Computed density, shear modulus and maximum zone-centre phonon frequency without LO shift for crystals of space group Pmma

Below are 6 crystals of space group Pmma with their density, shear modulus and maximum zone-centre phonon frequency without LO shift. All values were calculated with EAM in LAMMPS 22 Jul 2025.

| crystal | density (g/cm³) | shear modulus (GPa) | max. phonon at Γ, no LO shift (cm⁻¹) |
|---|---|---|---|
| Fe3Co | 8.138 | 74 | 320.22 |
| FeCoNi2 | 8.643 | 64 | 310.95 |
| FeNi2Pt | 13.123 | 54 | 290.37 |
| WMo3 | 12.432 | 132 | 279.49 |
| CoPt | 16.584 | 52 | 258.32 |
| FeNi2Au | 12.164 | 36 | 253.33 |

WMo3 has the highest shear modulus in the table, at 132 GPa, and FeNi2Au the lowest, at 36 GPa. In most cases a higher maximum zone-centre phonon frequency without LO shift goes with a higher shear modulus, although there are exceptions. Take FeCoNi2 and WMo3, which do not fit: the maximum zone-centre phonon frequency without LO shift of FeCoNi2 is higher (310.95 cm⁻¹, against 279.49 cm⁻¹ for WMo3), whilst its shear modulus is lower (64 GPa, against 132 GPa).